# Computed maximum lasting d-shell moment, maximum instantaneous d-shell moment and Sommerfeld coefficient across crystals that contain copper

The table lists maximum lasting d-shell moment, maximum instantaneous d-shell moment and Sommerfeld coefficient for 17 crystals that contain copper, calculated with PBEsol+DMFT in w2dynamics 1.1.5 on the bands of Quantum ESPRESSO 7.5. The geometries are those relaxed beforehand with r2SCAN. The calculations assume a paramagnet at 600 K. The mean atomic mass is not a calculated result. It follows from the formula.

| crystal | max. lasting moment of a d shell (μB) | max. instantaneous moment of a d shell (μB) | mean atomic mass (u) | Sommerfeld coefficient γ (mJ/(K²·mol of atoms)) |
|---|---|---|---|---|
| AlCuRh2 (P4/mmm) | 0.13 | 1.15 | 74 | 3.1 |
| TiAlCu2 (P4/mmm) | 0.47 | 1.70 | 50 | 2.9 |
| Ti2Cu3 (I4/mmm) | 0.38 | 1.70 | 57 | 3.9 |
| Cu2PdPtO4 (P2/m) | 0.56 | 0.97 | 62 | 4.5 |
| Ti3Cu4 (I4/mmm) | 0.39 | 1.70 | 57 | 2.3 |
| CuAuPdSn2 (P3m1) | 0.01 | 0.68 | 121 | 0.8 |
| VCu3 (P4/mmm) | 0.48 | 2.01 | 60 | 2.2 |
| NiCu2Sn (Amm2) | 0.07 | 0.95 | 76 | 1.2 |
| TiGa5Cu2 (I4/mmm) | 0.10 | 1.65 | 65 | 0.5 |
| TiCu7 (P-6m2) | 0.49 | 1.72 | 62 | 1.5 |
| Cu3SbS4 (Amm2) | 0.01 | 0.37 | 55 | 1.2 |
| Cu8Ru (I4/mmm) | 0.43 | 1.49 | 68 | 1.9 |
| LaCuO3 (R-3c) | 0.10 | 0.94 | 50 | 0.7 |
| Al4CuRu (C2/m) | 0.04 | 1.38 | 45 | 0.5 |
| NiCu3Se2S2 (Cmm2) | 0.18 | 1.12 | 59 | 1.9 |
| Fe7Cu (Fm-3m) | 1.88 | 2.43 | 57 | 30.7 |
| CuS (P6_3mc) | 0.03 | 0.56 | 48 | 1.9 |

A larger maximum lasting d-shell moment mostly goes with a larger maximum instantaneous d-shell moment. Exceptions exist, among them Cu2PdPtO4 and Ti2Cu3. The maximum lasting d-shell moment of Cu2PdPtO4 is larger (0.56 μB versus 0.38 μB), while its maximum instantaneous d-shell moment is smaller (0.97 μB versus 1.70 μB).